Calculations with MACE-MPA-0 in MACE 0.3.16 gave the density, transverse speed of sound, Young's modulus and bulk modulus shown here. The set covers 16 crystals of two elements.

\begin{tabular}{lrrrrr}
\hline
crystal & structure & density (g/cm³) & transverse speed of sound (km/s) & Young's modulus (GPa) & bulk modulus (GPa) \\
\hline
AlP & zinc blende & 2.3 & 4.367 & 115.3 & 96 \\
SiC & Imm2 & 2.9 & 5.431 & 221.4 & 173 \\
GaP & R-3m & 4.0 & 3.161 & 104.6 & 84 \\
SnP2 & Pa-3 & 4.7 & 2.773 & 89.0 & 57 \\
GaP & rock salt & 5.0 & 3.341 & 138.4 & 92 \\
BSb & zinc blende & 5.9 & 3.197 & 158.3 & 139 \\
BaGe5 & P6/mmm & 5.9 & 1.864 & 54.1 & 47 \\
InBi & wurtzite & 6.8 & 1.337 & 32.7 & 33 \\
Ac3La & Cu3Au type & 7.9 & 1.557 & 46.5 & 28 \\
Al2Ir & P-62m & 9.3 & 2.966 & 213.9 & 183 \\
NiMo & P4/mmm & 9.6 & 2.851 & 213.6 & 239 \\
PtSe2 & Pa-3 & 9.8 & 1.801 & 85.4 & 93 \\
NiRh2 & P-3m1 & 11.0 & 3.308 & 311.4 & 249 \\
CoRu7 & P4/mmm & 11.7 & 4.025 & 468.9 & 301 \\
IrSi & P2\_13 & 13.9 & 2.900 & 307.9 & 285 \\
ReW & Cmmm & 20.0 & 2.393 & 307.5 & 331 \\
\hline
\end{tabular}

In most cases, where the Young's modulus is higher, the bulk modulus is higher. Not all pairs follow the trend. SiC has a higher Young's modulus than NiMo (221.4 GPa vs. 213.6 GPa). Its bulk modulus is lower, though: 173 GPa vs. 239 GPa. One more exception concerns GaP (R-3m) and PtSe2. The Young's modulus is 104.6 GPa for GaP (R-3m) and 85.4 GPa for PtSe2, so it is higher for GaP (R-3m). The bulk modulus is 84 GPa for GaP (R-3m) and 93 GPa for PtSe2. So GaP (R-3m) has the lower bulk modulus here as well. Among the 4 crystals that contain phosphorus, the mean bulk modulus is 82 GPa. Among the others it is 175 GPa. Of all entries, ReW shows the highest bulk modulus, 331 GPa. At the other end is Ac3La, with 28 GPa.